Here we have 13 crystals of space group I-4m2. For each one the table gives the minimum optical phonon frequency and elastic constant C33. These are calculated values, from PET-OMAD-S runs in UPET.

```
crystal     min. optical phonon at Γ (cm⁻¹)  C33 (GPa)
Mg5Se4S                               47.38       57.3
MgZn2Te3                              47.87       60.5
Al2GaSb2As                            56.42       80.3
Zn2HgSe2S                             29.21       83.3
Be2HgTe2Se                            35.92       88.1
GaIn4As4N                             38.74       90.1
AlGa2As3                              69.83       97.2
Al3AsP2                               98.16      112.5
Si9Sn                                 60.44      120.1
Ga3As2N                               65.96      121.3
GeSn3C2                               77.88      137.8
ZrTa3Si4C8                            89.77      296.1
W2Si3C5                               68.35      371.1
```

Now compare minimum optical phonon frequency and elastic constant C33. Crystals with a higher minimum optical phonon frequency mostly have a higher elastic constant C33 as well. This is a tendency, not a strict rule. Not every pair follows the trend. For Al3AsP2 the minimum optical phonon frequency is 98.16 cm⁻¹ and the elastic constant C33 is 112.5 GPa. For W2Si3C5 they are 68.35 cm⁻¹ and 371.1 GPa. So Al3AsP2 has the higher minimum optical phonon frequency, but its elastic constant C33 is lower.

For Al3AsP2 the minimum optical phonon frequency is 98.16 cm⁻¹. No crystal in the table goes above that. For Zn2HgSe2S it is 29.21 cm⁻¹, and none goes below. Split the table in two. The 3 crystals that contain selenium have a mean minimum optical phonon frequency of 37.50 cm⁻¹. The others have a mean of 67.34 cm⁻¹.